The following entries cover 12 crystals of space group P4/mmm. Their volume per atom and Fermi velocity are calculated values, obtained with PBEsol in VASP 6.6.1. The mean atomic mass is not a calculated result but follows directly from the formula.

```
crystal	volume per atom (Å³)	mean atomic mass (u)	mean Fermi velocity (×10⁵ m/s)
FeCoO2	9.4	36.69	1.4
Ti2NiCu	13.5	54.49	2.3
Ag2RhRu	15.2	104.93	2.5
TiNi2W	12.9	87.27	2.9
IrRuSi2	12.8	87.36	3.5
Al3Mo	15.5	44.22	5.5
HgPbSeS	24.3	129.71	6.2
LaPbBi2	29.9	191.02	6.6
HfMoC2	11.1	74.62	6.7
InPd2Sb	18.1	112.36	6.8
TlSbTe2	28.7	145.34	7.6
Al2NiPt	13.0	76.93	7.6
```

There is a general tendency for the mean atomic mass to be higher in crystals with a larger volume per atom. The tendency does not hold for Al3Mo and IrRuSi2. With a volume per atom of 15.5 Å³, Al3Mo exceeds IrRuSi2 (12.8 Å³), while its mean atomic mass of 44.22 u is lower than the 87.36 u of IrRuSi2. At one end of the range stands LaPbBi2, with a volume per atom of 29.9 Å³. At the other stands FeCoO2, with 9.4 Å³.